Values of Fermi velocity and density of states near the Fermi level for 12 crystals that contain silver. They were calculated in CP2K with PBE. Before these calculations, all structures had been relaxed with PBEsol. The column for mean atomic mass is not computed. It is taken from the chemical formula.

```json
[
  {"crystal": "CoAg2Sn (Heusler)", "mean Fermi velocity (×10⁵ m/s)": 2.422, "DOS within 0.2 eV of the Fermi level (states/eV per atom)": 1.2, "mean atomic mass (u)": 98.35},
  {"crystal": "NbAlAgRu (I-4m2)", "mean Fermi velocity (×10⁵ m/s)": 3.307, "DOS within 0.2 eV of the Fermi level (states/eV per atom)": 1.0, "mean atomic mass (u)": 82.21},
  {"crystal": "AgRhIr2 (P3m1)", "mean Fermi velocity (×10⁵ m/s)": 4.629, "DOS within 0.2 eV of the Fermi level (states/eV per atom)": 0.9, "mean atomic mass (u)": 148.81},
  {"crystal": "CoAg (WC type)", "mean Fermi velocity (×10⁵ m/s)": 3.800, "DOS within 0.2 eV of the Fermi level (states/eV per atom)": 0.9, "mean atomic mass (u)": 83.40},
  {"crystal": "TiGa2Ag (I-4m2)", "mean Fermi velocity (×10⁵ m/s)": 4.222, "DOS within 0.2 eV of the Fermi level (states/eV per atom)": 0.7, "mean atomic mass (u)": 73.80},
  {"crystal": "NiCu2Ag (R3m)", "mean Fermi velocity (×10⁵ m/s)": 5.306, "DOS within 0.2 eV of the Fermi level (states/eV per atom)": 0.5, "mean atomic mass (u)": 73.41},
  {"crystal": "TiAl2Ag (P4/mmm)", "mean Fermi velocity (×10⁵ m/s)": 4.092, "DOS within 0.2 eV of the Fermi level (states/eV per atom)": 0.5, "mean atomic mass (u)": 52.43},
  {"crystal": "NiAgO2 (R-3m)", "mean Fermi velocity (×10⁵ m/s)": 2.328, "DOS within 0.2 eV of the Fermi level (states/eV per atom)": 0.5, "mean atomic mass (u)": 49.64},
  {"crystal": "AgAuPt2 (Pmm2)", "mean Fermi velocity (×10⁵ m/s)": 6.928, "DOS within 0.2 eV of the Fermi level (states/eV per atom)": 0.5, "mean atomic mass (u)": 173.75},
  {"crystal": "Cu2AgAu (Pmm2)", "mean Fermi velocity (×10⁵ m/s)": 9.109, "DOS within 0.2 eV of the Fermi level (states/eV per atom)": 0.3, "mean atomic mass (u)": 107.98},
  {"crystal": "AlCuAg (P3m1)", "mean Fermi velocity (×10⁵ m/s)": 9.273, "DOS within 0.2 eV of the Fermi level (states/eV per atom)": 0.3, "mean atomic mass (u)": 66.13},
  {"crystal": "InAgAu2 (Pmm2)", "mean Fermi velocity (×10⁵ m/s)": 11.527, "DOS within 0.2 eV of the Fermi level (states/eV per atom)": 0.3, "mean atomic mass (u)": 154.16}
]
```

- A higher density of states near the Fermi level mostly goes with a lower Fermi velocity in this table.
- AgRhIr2 goes against this: its density of states near the Fermi level is higher than that of NiAgO2 (0.9 states/eV per atom against 0.5 states/eV per atom), yet its Fermi velocity is higher (4.629 ×10⁵ m/s against 2.328 ×10⁵ m/s).
- InAgAu2 has the highest Fermi velocity in the table, 11.527 ×10⁵ m/s. NiAgO2 has the lowest Fermi velocity, 2.328 ×10⁵ m/s.
- The 3 crystals that contain gold have a mean Fermi velocity of 9.188 ×10⁵ m/s. The others have a mean Fermi velocity of 4.375 ×10⁵ m/s.